### Formation energy and minimum direct gap of crystals that contain sulfur

We look at the formation energy and minimum direct gap of 6 crystals that contain sulfur. The numbers are calculated, not measured. The method is MS2, and the program is GPAW. Mean atomic mass needs no calculation of the crystal. The formula fixes it.

```
crystal	formation energy (eV/atom)	mean atomic mass (u)	minimum direct gap (eV)
Mg4TeSeS2 (Cm)	-1.337	45.99	2.6
BeCdSeS (R3m)	-0.750	58.11	2.3
VCu3S4 (P-43m)	-0.562	46.23	1.6
Pb2SeS (R-3m)	-0.524	131.36	0.4
Cd2HgSeS2 (P3m1)	-0.484	94.75	0.3
Pb2SeS (P4/mmm)	-0.517	131.36	0.2
```

- Of all crystals in the table, Cd2HgSeS2 has the highest formation energy, at −0.484 eV/atom. The lowest formation energy belongs to Mg4TeSeS2, at −1.337 eV/atom.
- Crystals with a larger minimum direct gap mostly have a lower formation energy. This is a tendency, not a strict rule.
- One exception is Cd2HgSeS2 against Pb2SeS (P4/mmm). Cd2HgSeS2 has the larger minimum direct gap (0.3 eV against 0.2 eV). Yet its formation energy is higher: −0.484 eV/atom against −0.517 eV/atom.